The table lists defect formation energy, outward shift of the neighbours, maximum shift of a host atom and maximum gap near the Fermi level for 7 point defects in crystals that contain zinc, calculated with LDA in Quantum ESPRESSO 7.5.

```
crystal    crystal structure                                                                         defect  defect formation energy (eV)  mean outward shift of neighbours (Å)  max. shift of a host atom (Å)  max. gap near the Fermi level (eV)
MgZn4CdO6               P3m1                                     Zn vacancy (site 3 of 4), cell of 35 atoms                           5.8                                   0.2                           0.26                                0.58
ZnCd3S4                   Cm                                            Cd-on-Zn antisite, cell of 32 atoms                           0.4                                   0.2                           0.17                                1.05
InGaZnO4                 R3m                            O vacancy (next to 1 Ga and 3 In), cell of 27 atoms                           4.9                                   0.0                           0.09                                0.48
Mg2ZnO3                P-3m1  Mg-on-Zn antisite, +1.2% biaxial strain in the (0001) plane, cell of 24 atoms                          -3.0                                   0.0                           0.02                                3.48
MgZnO2                  R-3m                                            Mg-on-Zn antisite, cell of 28 atoms                          -3.0                                   0.0                           0.02                                3.05
Zn4SeS3                 P3m1                                     Zn vacancy (site 1 of 4), cell of 31 atoms                           3.8                                  -0.1                           0.12                                1.85
ZnS              zinc blende                                                    S vacancy, cell of 31 atoms                           4.0                                  -0.3                           0.35                                2.35
```

In most cases a crystal with a larger maximum gap near the Fermi level has a lower defect formation energy. Compared with the Cd-on-Zn antisite in ZnCd3S4, the S vacancy in ZnS has the larger maximum gap near the Fermi level (2.35 eV against 1.05 eV), yet its defect formation energy of 4.0 eV is higher than the 0.4 eV of the Cd-on-Zn antisite in ZnCd3S4. The largest maximum gap near the Fermi level belongs to the Mg-on-Zn antisite in Mg2ZnO3, at 3.48 eV. The smallest maximum gap near the Fermi level belongs to the O vacancy in InGaZnO4, at 0.48 eV.